# Computed band gap and electron affinity of films with (001) faces that contain silicon

Calculations with r2SCAN in GPAW gave the band gap and electron affinity shown here. The table contains 8 films with (001) faces that contain silicon.

```
crystal	crystal structure	film	band gap (eV)	electron affinity (eV)
SiSn(001)	Pmma	12.2 Å, H-capped	0.56	4.0
AlSiP3(001)	Pnma	12.1 Å	0.66	4.7
Si(001)	Ia-3	6.7 Å, H-capped	1.04	3.5
Si3Sn(001)	Cmcm	8.0 Å, H-capped	1.40	3.4
SiGe2(001)	C2/c	6.5 Å, H-capped	1.44	3.4
SiGeO4(001)	P2/c	7.0 Å	3.60	3.9
Al2Si2O7(001)	C2/c	8.8 Å	5.50	1.5
SiO2(001)	C2/c	3.4 Å	5.73	3.0
```

Crystals with a larger electron affinity mostly have a smaller band gap. This is a tendency, and exceptions occur. SiGeO4(001) and Si3Sn(001) go against this tendency. SiGeO4(001) has the larger electron affinity of the two (3.9 eV against 3.4 eV). Yet its band gap is larger (3.60 eV against 1.40 eV). The mean electron affinity is 2.8 eV for the 3 crystals that contain oxygen. It is 3.8 eV for the remaining crystals.